I have now computed densities of states near the Fermi level for 7 crystals that contain germanium with optB86b-vdW, running VASP, and the results are collected in the following table. I did not relax the structures in this step. They come from an earlier relaxation with PBE. The column of mean atomic mass is derived from the formula of each crystal rather than calculated.

```
crystal     structure  DOS within 0.2 eV of the Fermi level (states/eV per atom)  mean atomic mass (u)
CoGe             C2/m                                                      0.570                    66
TaGeSnC          Pmm2                                                      0.552                    96
Ir4Si3Ge           Pm                                                      0.495                   116
CoNiSiGe         P2_1                                                      0.469                    55
TiTaSi2Ge2         C2                                                      0.305                    72
Pd4Si3Ge           Pm                                                      0.296                    73
WGe2           I4/mmm                                                      0.292                   110
```

As far as these results go, there is no clear link between density of states near the Fermi level and mean atomic mass. The density of states near the Fermi level ranges from 0.292 states/eV per atom for WGe2 to 0.570 states/eV per atom for CoGe. I compared Pd4Si3Ge and WGe2, whose density of states near the Fermi level is almost the same at 0.296 states/eV per atom and 0.292 states/eV per atom. Their mean atomic mass, however, is clearly different, 73 u for the first and 110 u for the second.